Table of maximum zone-centre phonon frequency without LO shift and density for crystals of three elements

For 13 crystals of three elements, the maximum zone-centre phonon frequency without LO shift and density were calculated with PET-OMat-S, using UPET. The table collects the results. The column of mean atomic masses is derived from the formulas rather than computed.

| crystal | structure | mean atomic mass (u) | max. phonon at Γ, no LO shift (cm⁻¹) | density (g/cm³) |
|---|---|---|---|---|
| ScTaH2 | Pmmm | 56.98 | 1487.03 | 8.261 |
| CrBO3 | R-3c | 22.16 | 1221.09 | 4.063 |
| AlSbN2 | Pmc2_1 | 44.19 | 751.58 | 4.361 |
| Cu2AgN | P4/mmm | 62.24 | 666.16 | 6.558 |
| LiAlGe | I4_1md | 35.52 | 379.84 | 2.844 |
| Al9Ni2Pt | P4/mmm | 46.28 | 362.65 | 5.356 |
| TiCoGe2 | Pmn2_1 | 63.02 | 287.70 | 7.234 |
| MgZnSe2 | I-42d | 61.91 | 284.25 | 4.068 |
| MnFe2Co | P4/mmm | 56.39 | 266.54 | 8.290 |
| NiIrSi | half-Heusler | 93.00 | 252.79 | 10.792 |
| InCuPd | P-6m2 | 94.93 | 205.47 | 9.627 |
| MnCu2Sb | Heusler | 75.95 | 153.22 | 8.051 |
| Pb7Te6Se | C2/m | 163.93 | 112.10 | 7.851 |

As a rule, though not without exceptions, a higher mean atomic mass goes with a lower maximum zone-centre phonon frequency without LO shift in this table. ScTaH2 and LiAlGe go against the tendency. With 56.98 u against 35.52 u, the mean atomic mass of ScTaH2 is higher, while its maximum zone-centre phonon frequency without LO shift, 1487.03 cm⁻¹, is higher than that of LiAlGe, 379.84 cm⁻¹. The mean atomic mass hardly separates ScTaH2 from MnFe2Co (56.98 u against 56.39 u). Their maximum zone-centre phonon frequencies without LO shift, 1487.03 cm⁻¹ and 266.54 cm⁻¹, differ clearly.